The elastic constant C12 and shear modulus of 11 crystals of the CsCl type are shown below. They were computed with VASP at the r2SCAN level.

| crystal | C12 (GPa) | shear modulus (GPa) |
|---|---|---|
| KI | 3.94 | 7.2 |
| SrHg | 22.90 | 17.4 |
| MgRh | 96.51 | 65.9 |
| ThAs | 69.64 | 35.9 |
| InI | 12.39 | 7.0 |
| ScAl | 72.17 | 46.6 |
| ScNi | 85.87 | 48.8 |
| HfCu | 134.53 | 19.4 |
| CoSi | 172.80 | 86.2 |
| LaCd | 40.41 | 19.3 |
| VCr | 164.41 | 37.1 |

The elastic constant C12 ranges from 3.94 GPa for KI to 172.80 GPa for CoSi. The shear modulus and the elastic constant C12 tend to rise together. A higher shear modulus usually goes with a higher elastic constant C12. The tendency does not hold for ScAl and HfCu. The shear modulus of ScAl is higher: 46.6 GPa against 19.4 GPa. But its elastic constant C12 is lower: 72.17 GPa against 134.53 GPa. The shear modulus of MgRh, 65.9 GPa, is higher than the 37.1 GPa of VCr. Even so, the elastic constant C12 of MgRh is lower, at 96.51 GPa compared with 164.41 GPa for VCr. This is also an exception. A similar shear modulus does not mean a similar elastic constant C12. HfCu and LaCd have a shear modulus of 19.4 GPa and 19.3 GPa, but an elastic constant C12 of 134.53 GPa and 40.41 GPa.